Table of band gap, mean nearest-neighbour distance and density for crystals of space group Cm

The table lists the band gap, mean nearest-neighbour distance and density of 20 crystals of space group Cm, all calculated with PBEsol in SIESTA.

```
crystal	band gap (eV)	mean nearest-neighbour distance (Å)	density (g/cm³)
Y3AlO6	3.72	2.017	4.641
Sc2AlGaO6	3.72	1.867	4.079
ScAl2GaIn2N6	1.67	1.970	5.171
HfSn3O8	1.52	2.012	6.313
Al2Ga3As4P	1.21	2.429	4.367
Zn2CdSe2S	1.13	2.413	5.119
GaIn3O6	0.84	2.036	6.693
LuScTa2Se8	0.53	2.507	6.369
AlIn3N4	0.41	2.033	6.165
AlB3P4	0.36	2.020	2.756
Ga4SbAs2P3	0.24	2.428	4.601
AlGaIn6N8	0.23	2.042	6.437
TaNbC2	0.00	2.213	11.235
Zr2HfMoC2N2	0.00	2.233	8.711
La3Ag3AuSn4	0.00	2.903	8.688
TaNb2Al7Cu2	0.00	2.649	6.209
Hg4Te2SeS	0.00	2.642	7.868
TaVH	0.00	1.829	11.633
InAuSn	0.00	2.849	9.867
HfCrAs4	0.00	2.567	8.486
```

As a rule, though not without exceptions, a higher density goes with a smaller band gap in this table. ScAl2GaIn2N6 and AlB3P4 go against the tendency. With 5.171 g/cm³ against 2.756 g/cm³, the density of ScAl2GaIn2N6 is higher, while its band gap, 1.67 eV, is larger than that of AlB3P4, 0.36 eV. The density hardly separates HfSn3O8 from TaNb2Al7Cu2 (6.313 g/cm³ against 6.209 g/cm³). Their band gaps, 1.52 eV and 0.00 eV, differ clearly.